**Minimum direct gap, layer spacing and mean nearest-neighbour distance of sheets that contain selenium**

Below are minimum direct gap, layer spacing and mean nearest-neighbour distance for 12 sheets that contain selenium. Every value is a calculated result. The calculations used PBE+D3(BJ) and were run in VASP.

\begin{tabular}{lrrrr}
\hline
crystal & form & minimum direct gap (eV) & layer spacing (Å) & mean nearest-neighbour distance (Å) \\
\hline
BiSbTe2Se & parallel, Te over Bi & 0.52 & 10.2249 & 2.976 \\
Bi2SbAsTe5Se & 2 layers & 0.43 & 9.9069 & 2.948 \\
Sb2Te2Se & turned 180°, Se over Te & 0.41 & 10.9077 & 2.947 \\
Sc2Te2Se & 2 layers & 0.95 & 9.7122 & 2.818 \\
Sc4Te3Se3 & 2 layers & 0.47 & 9.6299 & 2.706 \\
WTeSe & turned 180°, Se over Te & 0.91 & 7.2730 & 2.606 \\
ZrSeS & turned 180°, Se over S & 1.13 & 6.4673 & 2.601 \\
ZnSnSe2 & turned 180°, Se over Se & 0.71 & 8.5334 & 2.565 \\
Al2TeSe & parallel, Se over Al & 1.77 & 8.3117 & 2.549 \\
WSe2 & 5 layers & 1.58 & 6.4044 & 2.537 \\
Ga2TeSe & parallel, Te over Ga & 0.91 & 8.1390 & 2.514 \\
W2Se3S & 3 layers & 1.02 & 6.3466 & 2.472 \\
\hline
\end{tabular}

As a rule, the layer spacing is smaller in crystals whose minimum direct gap is larger. Compare Al2TeSe with W2Se3S. The minimum direct gap is 1.77 eV for Al2TeSe and 1.02 eV for W2Se3S, so it is larger for Al2TeSe. The layer spacing is 8.3117 Å for Al2TeSe and 6.3466 Å for W2Se3S, which is larger for Al2TeSe. The comparison of Sc2Te2Se with ZnSnSe2 gives another exception. Sc2Te2Se reaches the larger minimum direct gap of the two, with 0.95 eV for Sc2Te2Se and 0.71 eV for ZnSnSe2. For layer spacing, the value of Sc2Te2Se is larger, with 9.7122 Å for Sc2Te2Se and 8.5334 Å for ZnSnSe2. The 3 crystals that contain antimony have a mean minimum direct gap of 0.45 eV. The other crystals have a mean minimum direct gap of 1.05 eV.